### Density and volume per atom across crystals that contain hafnium

For 10 crystals that contain hafnium we have calculated the density and volume per atom with MACE-MPA-0, using MACE, and the results are collected in the following table. We should add that the mean atomic mass does not come from the calculations, since it is fixed by the chemical formula alone.

| crystal | density (g/cm³) | volume per atom (Å³) | mean atomic mass (u) |
|---|---|---|---|
| Rb2Hf2O5 (P4/mmm) | 6.65 | 16.9 | 67.55 |
| HfGaNi (P-62m) | 10.99 | 15.5 | 102.30 |
| Hf2AlGa (Cmmm) | 10.20 | 18.5 | 113.42 |
| Hf2Ga3Au3 (Amm2) | 13.68 | 17.6 | 144.63 |
| Hf2Si3GeN8 (Pm) | 5.82 | 12.7 | 44.71 |
| HfTi2NbO8 (Pm) | 5.86 | 11.7 | 41.26 |
| Hf2Ti2MoN5 (Imm2) | 9.62 | 10.7 | 61.87 |
| ZrHfNb2Si4 (Pmm2) | 7.04 | 16.8 | 70.98 |
| Hf4NbN5 (I4/mmm) | 12.61 | 11.5 | 87.69 |
| CsRbHfF6 (P3m1) | 4.73 | 19.9 | 56.76 |

The table suggests that the mean atomic mass generally follows the density: crystals whose density is higher mostly have a mean atomic mass that is higher too. HfTi2NbO8 is one case that doesn't fit. Its density of 5.86 g/cm³ is higher than the 4.73 g/cm³ of CsRbHfF6. Its mean atomic mass of 41.26 u is lower than the 56.76 u of CsRbHfF6. Although the atoms of CsRbHfF6 are heavier, it is the less dense of the two, because they take up more room: 19.9 Å³ per atom against 11.7 Å³ for HfTi2NbO8. Since density is the mean atomic mass divided by the volume per atom, this larger volume accounts for the result. A further exception appears when we compare Hf4NbN5 with Hf2AlGa. Although Hf4NbN5 has a higher density than Hf2AlGa, 12.61 g/cm³ as opposed to 10.20 g/cm³, its mean atomic mass is lower, at 87.69 u compared with 113.42 u. The atoms of Hf2AlGa occupy more room than those of Hf4NbN5, at 18.5 Å³ per atom against 11.5 Å³. Because density equals mean atomic mass divided by volume per atom, this is why Hf2AlGa is less dense even though its atoms are heavier. For the 3 crystals that contain gallium, the mean density is 11.62 g/cm³, and for all the others it is 7.48 g/cm³. Of the crystals in the table, Hf2Ga3Au3 has the highest density, 13.68 g/cm³, and CsRbHfF6 the lowest, 4.73 g/cm³.